Listed below are the minimum direct gaps of 7 crystals that contain tin, as calculated with PBE in GPAW. The geometries used here had been obtained beforehand by relaxation with PBEsol. It should be kept in mind that the mean atomic mass follows from the formula and is not a calculated result. Calculations of this kind do not show whether all of these crystals can be made, and some of them exist only on paper.

| crystal | structure | minimum direct gap (eV) | mean atomic mass (u) |
|---|---|---|---|
| SnF2 | rutile | 2.678 | 52 |
| Ba3SrSn4O12 | Pmm2 | 1.299 | 58 |
| Al2SnO5 | Pnma | 2.653 | 32 |
| BaCaSn2O6 | Fm-3m | 1.291 | 51 |
| ZrHfSn2O8 | Pm | 2.787 | 53 |
| ZnSnAsP | I2_12_12_1 | 0.387 | 72 |
| BaHf2SnO6 | Pmm2 | 3.248 | 71 |

- The minimum direct gap is largest for BaHf2SnO6 (3.248 eV) and smallest for ZnSnAsP (0.387 eV).
- No clear relation between minimum direct gap and mean atomic mass is apparent in this table.
- The mean atomic mass of SnF2 is 52 u, that of Al2SnO5 is 32 u, although their minimum direct gaps are close, at 2.678 eV and 2.653 eV.